# Crystals that contain calcium compared by mean nearest-neighbour distances

For 10 crystals that contain calcium, the following table gives the mean nearest-neighbour distances as calculated with r2SCAN in VASP. Unlike the other columns, the mean atomic mass needs no calculation: it comes straight from the formula.

```
crystal                    mean atomic mass (u)  mean nearest-neighbour distance (Å)
CaMgMn3O8 (Cm)                             27.5                                 1.92
CaPdH3 (cubic perovskite)                  29.9                                 2.01
BaCaZr2O6 (Amm2)                           45.6                                 2.16
CaP6 (Pm-3m)                               32.3                                 2.32
Ca2CuCl2O2 (I4/mmm)                        35.2                                 2.32
CaZn2P2 (P-3m1)                            46.6                                 2.52
Ca2SeS (P4/mmm)                            47.8                                 2.91
Ca2SnPBr3 (P4/mmm)                         67.1                                 2.94
CaTe (NiAs type)                           83.8                                 3.21
CaPb2 (P6_3/mmc)                          151.5                                 3.32
```

Looking down the mean nearest-neighbour distance column, the largest value belongs to CaPb2 (3.32 Å) and the smallest to CaMgMn3O8 (1.92 Å). As a rule of thumb, the mean atomic mass tends to be higher where the mean nearest-neighbour distance is larger. There are exceptions. Not all crystals follow this pattern. The mean nearest-neighbour distance is larger for CaP6 (2.32 Å) than for BaCaZr2O6 (2.16 Å), whereas the mean atomic mass of CaP6 (32.3 u) is lower than that of BaCaZr2O6 (45.6 u).